**Crystals that contain lead and their mean nearest-neighbour distance, elastic constant C33 and formation energy**

For 17 crystals that contain lead, we calculated the mean nearest-neighbour distance, elastic constant C33 and formation energy with PBE as implemented in GPAW 26.7.0.

| crystal | mean nearest-neighbour distance (Å) | C33 (GPa) | formation energy (eV/atom) |
|---|---|---|---|
| BaPbF4 (R-3m) | 2.61 | 89.5 | -3.1012 |
| La2TiPbO6 (R-3) | 2.13 | 137.8 | -2.7691 |
| ZrHfPb2O6 (P4/mmm) | 2.26 | 310.5 | -2.4521 |
| Sr2TiPbO6 (P4mm) | 2.09 | 70.7 | -2.3550 |
| ZrTiPb2O6 (P4/mmm) | 2.16 | 284.4 | -2.3341 |
| ZrPbSeO2 (P4/mmm) | 2.39 | 132.2 | -1.8544 |
| CsPbBr2Cl (P4/mmm) | 3.17 | 47.3 | -1.4541 |
| YPbPS (P4/mmm) | 2.90 | 154.9 | -1.0623 |
| CuPbPF (P4/mmm) | 2.31 | 272.5 | -0.5851 |
| Pb3SeS2 (P-3m1) | 3.02 | 76.0 | -0.5501 |
| CdPb2S3 (P-3m1) | 2.90 | 86.4 | -0.5251 |
| SnPb2SeS2 (P3m1) | 2.97 | 51.3 | -0.5030 |
| LaSnPb2 (P4/mmm) | 3.48 | 67.6 | -0.4917 |
| SnPbSe2 (R-3m) | 3.05 | 70.9 | -0.4912 |
| SnPbTe2 (R-3m) | 3.22 | 59.6 | -0.3391 |
| CdPbTe2 (R-3m) | 3.12 | 62.3 | -0.3351 |
| MgPb3 (P-6m2) | 3.31 | 49.2 | -0.0159 |

In most cases, the crystals with the larger mean nearest-neighbour distance have the lower elastic constant C33. The tendency does not hold for YPbPS and Sr2TiPbO6. Although YPbPS has a larger mean nearest-neighbour distance, 2.90 Å compared with 2.09 Å, its elastic constant C33 of 154.9 GPa is higher than the 70.7 GPa of Sr2TiPbO6. Across the table, the elastic constant C33 spans from 47.3 GPa for CsPbBr2Cl up to 310.5 GPa for ZrHfPb2O6.